# Computed minimum direct gap, effective electron mass and energy above the bulk for sheets that contain sulfur

This table brings together 6 sheets that contain sulfur and reports their minimum direct gap, effective electron mass and energy above the bulk, which we compute with LDA in VASP.

```
crystal          form  minimum direct gap (eV)  electron mass (mₑ)  energy above the bulk (J/m²)
WMoSeS3      2 layers                     1.40               0.797                          0.22
WSeS     single layer                     1.89               0.659                          0.22
PtSnS4   single layer                     1.71               0.488                          0.23
HfSeS        3 layers                     1.35               0.358                          0.22
PtS2         3 layers                     1.02               0.356                          0.33
Bi2Te2S      3 layers                     0.38               0.068                          0.27
```

- Crystals with a larger effective electron mass tend to have a larger minimum direct gap as well.
- One exception involves WMoSeS3 and WSeS. Although WMoSeS3 has the larger effective electron mass, with 0.797 mₑ against 0.659 mₑ, its minimum direct gap of 1.40 eV is smaller than that of WSeS, 1.89 eV.
- Of the crystals in the table, 3 contain selenium. Their mean effective electron mass is 0.605 mₑ, against 0.304 mₑ for the remainder.
- The effective electron mass ranges from 0.068 mₑ for Bi2Te2S to 0.797 mₑ for WMoSeS3.